# Computed ionisation energy, mean nearest-neighbour distance and minimum direct gap for single layers

The table lists ionisation energy, mean nearest-neighbour distance and minimum direct gap for 8 single layers, calculated with rSCAN in GPAW.

```
crystal,ionisation energy (eV),mean nearest-neighbour distance (Å),minimum direct gap (eV)
CdCl2,8.4,2.644,4.637
CdF2,9.1,2.245,4.563
CdBr2,7.7,2.792,3.917
GaS,6.5,2.341,3.114
CdI2,6.7,3.012,3.099
MoS2,6.2,2.403,1.750
MoTe2,5.1,2.720,1.124
Hf2Se3S,6.1,2.607,1.108
```

Ionisation energy and minimum direct gap tend to rise together: where ionisation energy is higher, minimum direct gap is usually larger. CdF2 and CdCl2 go against this tendency. CdF2 has the higher ionisation energy (9.1 eV against 8.4 eV), yet its minimum direct gap is smaller: 4.563 eV against 4.637 eV.